## Computed substitution energy, change in volume per atom and distance to the site's neighbours for point defects in crystals that contain carbon

Below are substitution energy, change in volume per atom and distance to the site's neighbours of 9 point defects in crystals that contain carbon. The values come from PET-OMat-S calculations run in UPET 0.3.1.

```
crystal    crystal structure                      defect  substitution energy (eV)  change in volume (%)  mean distance to neighbours (Å)
MoSiC2                 P-4m2  Al-doped, cell of 32 atoms                     -1.80                 -0.35                           2.0529
Ta4CN                  P-3m1  Nb-doped, cell of 24 atoms                      0.19                  0.17                           2.2079
TaNbC2                 P-3m1  Hf-doped, cell of 32 atoms                     -0.65                  0.54                           2.2131
HfTi3CN3                 R3m  Zr-doped, cell of 32 atoms                      0.17                  0.20                           2.2408
SiGe6C                  P3m1  Mn-doped, cell of 32 atoms                      1.73                 -0.25                           2.3570
ZrNbC2                P4/mmm  Pb-doped, cell of 32 atoms                      8.08                  1.42                           2.3754
Si2GeSnC2               P3m1  Bi-doped, cell of 24 atoms                      2.03                  5.70                           2.4298
Si2Ge2SnC                 Cm   P-doped, cell of 36 atoms                     -2.39                  2.97                           2.4509
Ta2GaC              P6_3/mmc  Sn-doped, cell of 32 atoms                      0.67                  1.15                           3.0209
```

The table shows a tendency for distance to the site's neighbours to follow change in volume per atom. Crystals with a larger change in volume per atom mostly have a larger distance to the site's neighbours. Hf-doped TaNbC2 and Mn-doped SiGe6C break the pattern. Change in volume per atom: 0.54 % for Hf-doped TaNbC2, -0.25 % for Mn-doped SiGe6C. Distance to the site's neighbours: 2.2131 Å for Hf-doped TaNbC2, 2.3570 Å for Mn-doped SiGe6C, so the distance to the site's neighbours of Hf-doped TaNbC2 is smaller. Change in volume per atom ranges from -0.35 % for Al-doped MoSiC2 to 5.70 % for Bi-doped Si2GeSnC2. For the 3 crystals that contain germanium, the mean change in volume per atom comes to 2.81 %. The other crystals give 0.52 %. Neutral defects only. Each energy assumes atoms are exchanged with the pure elements.